### Computed bulk modulus, density, transverse speed of sound and Young's modulus for crystals that contain nickel

The following table gives calculated values for 19 crystals that contain nickel. The bulk modulus, density, transverse speed of sound and Young's modulus were computed with EAM, and all runs were performed with LAMMPS 22 Jul 2025. Whether every one of these crystals can be prepared is not shown by calculations of this kind, and some exist only on paper.

| crystal | structure | bulk modulus (GPa) | density (g/cm³) | transverse speed of sound (km/s) | Young's modulus (GPa) |
|---|---|---|---|---|---|
| Ti4CoNiCu2 | P4mm | 115.36 | 6.23 | 2.40 | 97.2 |
| Fe2NiCu2 | Immm | 134.71 | 8.47 | 2.24 | 115.2 |
| Fe6Co2NiPt3 | Amm2 | 168.03 | 12.71 | 1.82 | 117.0 |
| Fe4Ni3 | R-3m | 137.22 | 8.36 | 2.35 | 124.8 |
| NiCu3Pt2 | Cm | 170.32 | 14.64 | 1.85 | 137.3 |
| Ni2PdPt | Cmmm | 198.42 | 13.64 | 2.03 | 153.9 |
| Fe2Co2Ni3Pt | Pmm2 | 173.53 | 10.95 | 2.28 | 154.0 |
| Fe3Co2Ni | P-3m1 | 167.54 | 8.34 | 2.67 | 158.9 |
| CoNiPdPt | Pm | 208.41 | 13.53 | 2.10 | 163.8 |
| Co3NiCu4 | Pm | 141.50 | 8.91 | 2.69 | 168.3 |
| CoNiPt2 | P3m1 | 217.06 | 16.26 | 1.94 | 168.4 |
| FeNi2Cu | P2/m | 143.86 | 8.69 | 2.73 | 168.5 |
| Fe2Co5NiPt8 | I-42m | 220.58 | 16.38 | 1.96 | 172.6 |
| FeCoNi2 | Cmmm | 164.06 | 8.68 | 2.74 | 173.1 |
| CoNiPt4 | P4/mmm | 243.98 | 18.38 | 1.93 | 187.5 |
| Ta4Co7Ni | C2/m | 189.55 | 12.74 | 2.36 | 188.9 |
| FeNi6Pt | Cmcm | 190.01 | 11.25 | 2.54 | 193.0 |
| CoNi2 | P-3m1 | 179.27 | 8.89 | 2.95 | 203.3 |
| Ni3Cu | Cu3Au type | 168.19 | 8.94 | 3.03 | 211.5 |

- Of the crystals in the table, CoNiPt4 has the highest density, at 18.38 g/cm³, and Ti4CoNiCu2 the lowest, at 6.23 g/cm³.
- In general, the higher the density, the higher the bulk modulus, with some exceptions.
- This does not hold for Fe6Co2NiPt3 and CoNi2. The density is 12.71 g/cm³ for Fe6Co2NiPt3 and 8.89 g/cm³ for CoNi2, while the bulk modulus is 168.03 GPa and 179.27 GPa, so the bulk modulus of Fe6Co2NiPt3 is lower.
- A similar departure is observed when NiCu3Pt2 is compared with FeNi6Pt. The density is higher for NiCu3Pt2 (14.64 g/cm³) than for FeNi6Pt (11.25 g/cm³), whereas the bulk modulus of NiCu3Pt2 (170.32 GPa) is lower than that of FeNi6Pt (190.01 GPa).
- A distinction can be drawn between the 9 crystals that contain platinum, with a mean density of 14.19 g/cm³, and the rest, with 8.82 g/cm³.